### Density of states near the Fermi level and work function of films with (11-20) faces

Data: density of states near the Fermi level and work function of 10 films with (11-20) faces, each value calculated in VASP 6.6.1 with r2SCAN+rVV10. The geometries come from an earlier relaxation with PBEsol.

| crystal | crystal structure | film | DOS within 0.2 eV of the Fermi level (states/eV per atom) | work function (eV) |
|---|---|---|---|---|
| FeNi(11-20) | WC type | 6.2 Å | 0.66 | 4.2 |
| Zr2InC(11-20) | P6_3/mmc | 5.0 Å | 0.67 | 3.6 |
| NiTeSe(11-20) | P3m1 | 9.2 Å | 0.44 | 4.9 |
| CoPtO2(11-20) | R-3m | 7.0 Å | 0.39 | 4.6 |
| ZrTi2WC4(11-20) | R-3m | 7.8 Å | 0.30 | 3.9 |
| NbN(11-20) | WC type | 4.4 Å | 0.75 | 3.9 |
| RuMoN2(11-20) | P6_3/mmc | 4.3 Å | 0.73 | 4.4 |
| W2MoN3(11-20) | P-6m2 | 7.1 Å | 0.50 | 4.6 |
| TiMoC(11-20) | P3m1 | 7.5 Å | 0.72 | 3.6 |
| Zr2Hf2C3N(11-20) | R-3m | 6.5 Å | 0.31 | 3.2 |

For these crystals, the density of states near the Fermi level gives no clear indication of the work function. The 4 crystals that contain carbon have a mean work function of 3.6 eV. The others have a mean of 4.4 eV. Highest value of work function: NiTeSe(11-20), 4.9 eV. Lowest value: Zr2Hf2C3N(11-20), 3.2 eV.